We used GPAW 26.7.0 with LDA to calculate the maximum zone-centre phonon frequency without LO shift, formation energy and minimum optical phonon frequency of 7 crystals that contain titanium, and the table summarizes what came out. Unlike the other columns, the mean atomic mass comes straight from the chemical formula and was not calculated.

| crystal | structure | mean atomic mass (u) | max. phonon at Γ, no LO shift (cm⁻¹) | formation energy (eV/atom) | min. optical phonon at Γ (cm⁻¹) |
|---|---|---|---|---|---|
| MgTiO3 | P4mm | 24 | 798 | -3.0415 | 85 |
| TiSi | Cmmm | 38 | 371 | -0.6210 | 146 |
| TiNbSi2 | Pmmm | 49 | 407 | -0.5111 | -72 |
| Ti2RuMo | Heusler | 73 | 278 | -0.3999 | 186 |
| Ti2CuMo | Heusler | 64 | 259 | -0.1376 | 189 |
| TiSiC2 | P3m1 | 25 | 731 | -0.0920 | 206 |
| TiSiC2 | P-4m2 | 25 | 775 | -0.0110 | 259 |

There is a general tendency for the formation energy to be higher where the minimum optical phonon frequency is higher. MgTiO3 and TiNbSi2 go against this tendency: with a minimum optical phonon frequency of 85 cm⁻¹, MgTiO3 exceeds TiNbSi2 (-72 cm⁻¹) in this respect, yet its formation energy, -3.0415 eV/atom, is lower than that of TiNbSi2, -0.5111 eV/atom. The formation energy is highest for TiSiC2 (P-4m2) (-0.0110 eV/atom) and lowest for MgTiO3 (-3.0415 eV/atom). In the phonon table, negative frequencies stand for imaginary ones, and an imaginary frequency means that the structure is not stable in this form.